Data on crystals of space group Immm: volume per atom, density, maximum zone-centre phonon frequency without LO shift and minimum optical phonon frequency

The table lists the volume per atom, density, maximum zone-centre phonon frequency without LO shift and minimum optical phonon frequency of 13 crystals of space group Immm, calculated with LDA in SIESTA.

```
crystal,volume per atom (Å³),density (g/cm³),"max. phonon at Γ, no LO shift (cm⁻¹)",min. optical phonon at Γ (cm⁻¹)
Nb3RuO8,11.151,6.30,774.73,-217
Na2NiO2,11.650,3.90,617.60,147
Sc2GaN3,10.445,5.34,611.00,124
Sc2InN3,11.423,5.98,561.85,141
YSc2N3,11.984,5.10,561.54,158
IrP4,14.863,7.06,333.05,119
RhP4,14.606,5.16,296.73,113
NbMo3,15.618,10.12,275.05,179
NiRu2,12.171,11.86,264.00,184
SnPb2S3,24.645,7.07,217.96,31
KIn2Cl3,29.157,3.56,160.35,-49
AgAu2,16.584,16.75,158.77,75
SnPb2Se3,27.524,7.74,140.86,38
```

Crystals with a larger volume per atom mostly have a lower maximum zone-centre phonon frequency without LO shift. The tendency does not hold for IrP4 and NiRu2. Although the volume per atom of IrP4, 14.863 Å³, is larger than that of NiRu2, 12.171 Å³, its maximum zone-centre phonon frequency without LO shift of 333.05 cm⁻¹ is higher than the 264.00 cm⁻¹ of NiRu2. Measured volumes are usually slightly larger than those from LDA, and measured densities slightly lower. In this table, a negative phonon frequency stands for an imaginary one and indicates that the structure is unstable as given.